## Calculated band gaps of crystals that contain oxygen

For 7 crystals that contain oxygen, VASP calculations at the LAK level give the band gaps shown below. All crystal structures had first been relaxed with PBEsol. The column of mean atomic mass follows directly from each formula.

| crystal | structure | band gap (eV) | mean atomic mass (u) |
|---|---|---|---|
| YH3O3 | P6_3 | 4.764 | 19.99 |
| MgZnO2 | P3m1 | 2.486 | 30.42 |
| LuYAl2O6 | R3 | 5.041 | 41.38 |
| ScTaO4 | C2/c | 4.413 | 48.32 |
| TiCdSeO2 | P4/mmm | 0.000 | 54.25 |
| SiSnPb2O8 | P2 | 0.598 | 57.43 |
| RbTlO2 | R-3m | 1.423 | 80.46 |

The band gap is largest for LuYAl2O6, at 5.041 eV, and smallest for TiCdSeO2, at 0.000 eV. Crystals with a higher mean atomic mass mostly have a smaller band gap. Against this tendency, the mean atomic mass of RbTlO2 exceeds that of TiCdSeO2 (80.46 u against 54.25 u), while its band gap is larger: 1.423 eV against 0.000 eV.